Crystals of space group P3m1: effective electron mass, density and mean nearest-neighbour distance

Included here are 6 crystals of space group P3m1, each with its effective electron mass, density and mean nearest-neighbour distance. The calculations were carried out in VASP 6.6.1 at the r2SCAN level.

| crystal | electron mass (mₑ) | density (g/cm³) | mean nearest-neighbour distance (Å) |
|---|---|---|---|
| Ga3InN4 | 0.14 | 6.3 | 1.9657 |
| Ga3InAs4 | 0.03 | 5.4 | 2.4855 |
| ZnPbS2 | 0.46 | 5.3 | 2.4606 |
| Mg2Cd4Se3S3 | 0.17 | 4.4 | 2.5390 |
| Ga3InP4 | 0.19 | 4.3 | 2.3903 |
| Si2GeSnO8 | 0.60 | 2.5 | 1.6472 |

Across the set, effective electron mass ranges from 0.03 mₑ for Ga3InAs4 to 0.60 mₑ for Si2GeSnO8. Sorting the table by density shows that the effective electron mass is mostly smaller where the density is higher, though not in every case. The trend does not hold for Ga3InN4 and Ga3InAs4. Although Ga3InN4 has the higher density of the two (6.3 g/cm³ versus 5.4 g/cm³), its effective electron mass of 0.14 mₑ is larger than that of Ga3InAs4 (0.03 mₑ). For Ga3InN4 0.14 mₑ, Ga3InP4 0.19 mₑ, Ga3InAs4 0.03 mₑ, the effective electron mass changes irregularly as the changing element moves down its group.